## Computed minimum direct gaps for crystals that contain mercury

Below are 18 crystals that contain mercury. Their minimum direct gaps were calculated with HSE06@PBE. The program was GPAW. The crystal structures were relaxed beforehand with PBEsol. The mean atomic mass comes from the formula alone. No calculation was needed for it.

```
crystal      structure  minimum direct gap (eV)  mean atomic mass (u)
Cd2HgF6           Immm                     4.01                  59.9
Hf4Hg3SnO12       Im-3                     3.97                  81.3
Na2HgO2         I4/mmm                     3.23                  55.7
K2Hg3Ge2S8          C2                     3.02                  72.1
Ag6HgCl8         Fm-3m                     2.34                  75.4
Al2HgTe4           I-4                     1.92                 109.3
Zn2CdHgS4           Cm                     1.88                  71.5
BeHgS2          P6_3mc                     1.82                  68.4
MgHgS2            P3m1                     1.75                  72.3
K4HgP2            R-3m                     1.74                  59.8
Zn2HgS3           P3m1                     1.73                  71.3
Zn2BeHgTe4          Pm                     1.70                 106.3
MgCd2HgTe4          Pm                     1.43                 120.0
Hg4SiS6             Cc                     1.28                  93.0
HgSe            P3_121                     1.13                 139.8
GaInHgSe4         Aem2                     1.13                 100.1
Zn2HgTe2Se        Imm2                     1.07                 110.9
Cd3HgTe4         P-4m2                     1.04                 131.0
```

Crystals with a larger minimum direct gap mostly have a lower mean atomic mass. An exception is Hf4Hg3SnO12. Its minimum direct gap of 3.97 eV is larger than the 1.74 eV of K4HgP2. Its mean atomic mass of 81.3 u is higher than the 59.8 u of K4HgP2.

Group the crystals by whether they contain selenium. There are 3 that do, with a mean minimum direct gap of 1.11 eV. The others have a mean minimum direct gap of 2.19 eV. Cd2HgF6 has the largest minimum direct gap, with 4.01 eV. Cd3HgTe4 has the smallest, with 1.04 eV.